This table gathers calculated values of the mean nearest-neighbour distance, maximum zone-centre phonon frequency without LO shift, minimum optical phonon frequency and formation energy for 7 crystals of space group P3m1. All of them come from r2SCAN calculations run in VASP 6.6.1.

```
crystal	mean nearest-neighbour distance (Å)	max. phonon at Γ, no LO shift (cm⁻¹)	min. optical phonon at Γ (cm⁻¹)	formation energy (eV/atom)
Si3C	2.026	747.2	104	0.28
Al2InBP4	2.254	694.6	57	-0.30
GaIn3N4	2.077	670.0	68	-0.21
TiTaC	2.155	625.8	157	-0.72
Ga3AlAs4	2.453	371.1	54	-0.49
AlIn2Sb3	2.752	313.8	36	-0.23
Ga2InSbAs2	2.549	244.9	36	-0.27
```

As a broad tendency, the crystals with a larger mean nearest-neighbour distance are the ones with a lower minimum optical phonon frequency, though not in every case. The tendency does not hold for TiTaC and Si3C. Here the crystal with the larger mean nearest-neighbour distance is TiTaC (2.155 Å against 2.026 Å), but the minimum optical phonon frequency of TiTaC (157 cm⁻¹) is higher than that of Si3C (104 cm⁻¹). Among all entries, AlIn2Sb3 shows the largest mean nearest-neighbour distance and Si3C the smallest mean nearest-neighbour distance, with values of 2.752 Å and 2.026 Å respectively.